### A look at density and mean nearest-neighbour distance in crystals that contain zirconium

What follows are the calculated density and mean nearest-neighbour distance of 7 crystals that contain zirconium. The method was r2SCAN+D3(BJ), and the program was GPAW 26.7.0. The calculations did not produce the mean atomic mass. It follows from the formula of each crystal.

| crystal | density (g/cm³) | mean atomic mass (u) | mean nearest-neighbour distance (Å) |
|---|---|---|---|
| ZrCl4 (P2/c) | 2.861 | 46.6 | 2.3894 |
| Zr2TiVS8 (P-3m1) | 3.646 | 44.8 | 2.4817 |
| ZrTiSeS3 (P3m1) | 4.034 | 52.4 | 2.5123 |
| Zr3HfS8 (P-3m1) | 4.353 | 59.1 | 2.5489 |
| ZrTiSe4 (P2/m) | 5.348 | 75.8 | 2.5891 |
| ZrSe2 (I4_1/amd) | 5.277 | 83.1 | 2.6575 |
| ZrI4 (P-43m) | 4.169 | 119.8 | 2.6863 |

- Of all the crystals here, ZrI4 has the largest mean nearest-neighbour distance, at 2.6863 Å. ZrCl4 has the smallest, at 2.3894 Å.
- The mean nearest-neighbour distance and the mean atomic mass mostly move together. A larger mean nearest-neighbour distance usually comes with a higher mean atomic mass.
- Zr2TiVS8 and ZrCl4 go against this tendency. Zr2TiVS8 has the larger mean nearest-neighbour distance, 2.4817 Å against 2.3894 Å. Yet its mean atomic mass is lower, 44.8 u against 46.6 u.